**Computed distance to the site's neighbours, density of states near the Fermi level and change in volume per atom for point defects in crystals that contain tungsten**

The table below gives distance to the site's neighbours, density of states near the Fermi level and change in volume per atom for 13 point defects in crystals that contain tungsten. All values were obtained from PBEsol calculations carried out in the unnamed plane-wave code.

```
crystal     crystal structure                      defect  mean distance to neighbours (Å)  DOS within 0.4 eV of the Fermi level (states/eV per atom)  change in volume (%)
WMoSi4                   Imma                      25% Mn                           2.5553                                                       0.18                −1.651
Ir3W                 P6_3/mmc  Ag-doped, cell of 24 atoms                           2.7573                                                       0.59                 0.632
Ti3WSi8                  Amm2  Ni-doped, cell of 36 atoms                           2.4765                                                       0.35                −0.789
TaWMo2N4                P-6m2  Sn-doped, cell of 32 atoms                           2.3754                                                       0.33                 2.396
WB2                  P6_3/mmc                    12.5% Ga                           2.1239                                                       0.38                11.018
W3MoSi8                  P2/m  Mn-doped, cell of 24 atoms                           2.5541                                                       0.18                −1.556
Al10WMo                  P312  Si-doped, cell of 48 atoms                           2.7649                                                       0.20                −0.371
HfW2              cubic Laves  Zr-doped, cell of 24 atoms                           3.1670                                                       0.45                 0.186
W                       Pm-3n                    3.12% Ti                           2.9204                                                       0.45                −0.079
Rh3W                 P6_3/mmc  Co-doped, cell of 24 atoms                           2.6609                                                       0.71                −0.950
ReW6                     C2/m  Mo-doped, cell of 28 atoms                           2.7181                                                       0.60                 0.193
TaW2Mo2C5                P3m1                      25% Mn                           2.0534                                                       0.34                −2.219
Ta2NbAl12W               Pmmm  Ge-doped, cell of 32 atoms                           2.7807                                                       0.24                 0.213
```

Of all entries, Zr-doped HfW2 shows the largest distance to the site's neighbours and TaW2Mo2C5 with 25% Mn the smallest, at 3.1670 Å and 2.0534 Å respectively. The distance to the site's neighbours does not follow the density of states near the Fermi level in any evident way here. Averaged over the 3 crystals that contain tantalum, the distance to the site's neighbours is 2.4032 Å. For the remaining crystals, the average is 2.6698 Å.